### Crystals of space group P-4m2: elastic constant C11, elastic constant C33 and mean nearest-neighbour distance

Below you will find 14 crystals of space group P-4m2 with their elastic constant C11, elastic constant C33 and mean nearest-neighbour distance, all of them computed with PET-OMat-S in UPET.

| crystal | C11 (GPa) | C33 (GPa) | mean nearest-neighbour distance (Å) |
|---|---|---|---|
| GaInSb2 | 71.12 | 56 | 2.7544 |
| RbTiCuN2 | 169.00 | 113 | 2.2156 |
| NaZnCuTe2 | 66.56 | 64 | 2.7647 |
| V3Zn3Ga2N2 | 160.88 | 80 | 2.1858 |
| Ta6AlPt | 327.15 | 331 | 2.6644 |
| KCuWN2 | 51.11 | 80 | 2.2161 |
| LiHgSnSb2 | 24.48 | 28 | 2.9567 |
| V3Ga2Co3N2 | 336.36 | 313 | 2.0651 |
| Mg4TeSeS2 | 70.22 | 53 | 2.5457 |
| KVCuN2 | 160.05 | 114 | 2.1613 |
| CuAsTe2 | 79.42 | 27 | 2.6700 |
| InAuP2 | 144.86 | 52 | 2.4629 |
| RbInCuN2 | 44.78 | 65 | 2.3538 |
| Ga2PN | 229.36 | 171 | 2.1263 |

- As a rule, a higher elastic constant C11 goes with a higher elastic constant C33 in this table, with some exceptions.
- CuAsTe2 and RbInCuN2 go against this. The elastic constant C11 of CuAsTe2 is higher (79.42 GPa against 44.78 GPa), but its elastic constant C33 is lower than that of RbInCuN2 (27 GPa against 65 GPa).
- Of all the crystals here, Ta6AlPt has the highest elastic constant C33 (331 GPa), while CuAsTe2 has the lowest (27 GPa).

Keep in mind that these calculations say nothing about whether each crystal can actually be made. Some of them are known only on paper.